Computed longitudinal speed of sound and shear modulus of selected crystals of three elements

Calculated values of longitudinal speed of sound and shear modulus for 14 crystals of three elements follow. Method: PET-OMat-S. Program: UPET.

| crystal | longitudinal speed of sound (km/s) | shear modulus (GPa) |
|---|---|---|
| In4Au3Sn2 (P-3m1) | 2.587 | 14.2 |
| Hg2TeSe (P3m1) | 2.669 | 13.1 |
| Mn2HgSn (Pmmm) | 2.953 | 25.4 |
| GaAuTe2 (R-3m) | 3.205 | 24.8 |
| AlGa2As3 (P3m1) | 5.006 | 39.4 |
| GaAlAs2 (P3m1) | 5.171 | 39.2 |
| Al4CuAg (Cmmm) | 5.416 | 36.3 |
| CoNi6Pd (P4/mmm) | 5.741 | 87.0 |
| Hf3Si3N8 (P-6) | 5.768 | 43.3 |
| Ca3SeS2 (P-3m1) | 5.840 | 36.2 |
| V3Fe3Co2 (P-4m2) | 6.248 | 80.2 |
| HfNb3O8 (Pmmm) | 7.251 | 94.3 |
| NbSi4C5 (R3m) | 9.151 | 97.7 |
| CrMoB8 (C2/m) | 10.761 | 229.2 |

Where the shear modulus is higher, the longitudinal speed of sound is usually higher too. Compare AlGa2As3 and Ca3SeS2: shear modulus 39.4 GPa against 36.2 GPa, longitudinal speed of sound 5.006 km/s against 5.840 km/s. Despite the higher shear modulus, AlGa2As3 has the lower longitudinal speed of sound.